For this exercise I calculated the maximum atomic spin moments of 16 crystals of space group P2_1/c that contain fluorine with r2SCAN, running VASP 6.6.1, and collected the results in the table below. Before these calculations, I relaxed the crystal structures with a different method, PBE+U. The formula alone fixes the mean atomic mass, so this column does not depend on the calculations.

```
crystal     max. spin moment of an atom (μB)  mean atomic mass (u)
MnZn2FeF10                              4.28                  30.8
CdFeF5                                  4.27                  37.6
K2MnFeF8                                4.26                  28.4
Rb2MnFeF8                               4.26                  36.1
Cs2MnFeF8                               4.26                  44.0
Fe3CuO2F6                               4.10                  31.4
MnCuF5                                  3.82                  30.5
Na3CoF6                                 3.24                  24.2
Na2LiCoF6                               3.24                  22.6
LiCrAg2F6                               2.87                  38.9
CrPbF5                                  2.86                  50.6
LiCr3O2F6                               2.86                  25.7
In2CoF8                                 2.78                  40.1
V3AgO2F6                                1.96                  33.9
CoCu3F6                                 0.97                  36.4
VAgOF4                                  0.00                  35.8
```

Sorting the table by maximum atomic spin moment does not bring the mean atomic mass values into any recognizable order. If I take only the 3 crystals that contain silver, the mean maximum atomic spin moment is 1.61 μB. Without them it is 3.48 μB. Of all entries, MnZn2FeF10 has the largest maximum atomic spin moment, at 4.28 μB, and VAgOF4 the smallest, at 0.00 μB.